The 11 crystals that contain cadmium in the table below are compared by their elastic constant C13, longitudinal speed of sound, elastic constant C44 and band gap. Every entry is a calculated value, obtained with LDA as implemented in CP2K.

| crystal | C13 (GPa) | longitudinal speed of sound (km/s) | C44 (GPa) | band gap (eV) |
|---|---|---|---|---|
| CdSnAs2 (I-42d) | 47.1 | 4.037 | 36 | 0.00 |
| CdBiO3 (R3) | 81.3 | 4.373 | 31 | 0.72 |
| GaCd2AgS4 (I-42m) | 62.1 | 4.458 | 28 | 0.75 |
| CdHgTeSe (P4/mmm) | 42.2 | 3.486 | 21 | 0.00 |
| Cd2Sn2TeSe3 (P4/mmm) | 24.8 | 3.880 | 19 | 0.00 |
| ZnCd2S3 (P3m1) | 49.4 | 4.537 | 19 | 1.02 |
| ZnCd2Se3 (P3m1) | 42.1 | 3.876 | 17 | 0.46 |
| CdO (wurtzite) | 100.0 | 4.400 | 16 | 0.00 |
| Cd2HgS3 (P3m1) | 46.9 | 3.866 | 15 | 0.21 |
| Cd4HgTe5 (R3m) | 31.2 | 3.211 | 13 | 0.27 |
| CdHg2Te2S (P3m1) | 35.2 | 3.074 | 12 | 0.00 |

The elastic constant C13 ranges from 24.8 GPa for Cd2Sn2TeSe3 to 100.0 GPa for CdO. A higher elastic constant C13 usually goes along with a higher longitudinal speed of sound, although the pattern is not strict. The tendency does not hold everywhere. For CdHgTeSe, the elastic constant C13 is 42.2 GPa, above the 24.8 GPa of Cd2Sn2TeSe3, but the longitudinal speed of sound of CdHgTeSe, 3.486 km/s, is lower than that of Cd2Sn2TeSe3, 3.880 km/s. It is worth bearing in mind that LDA tends to underestimate band gaps relative to measurement.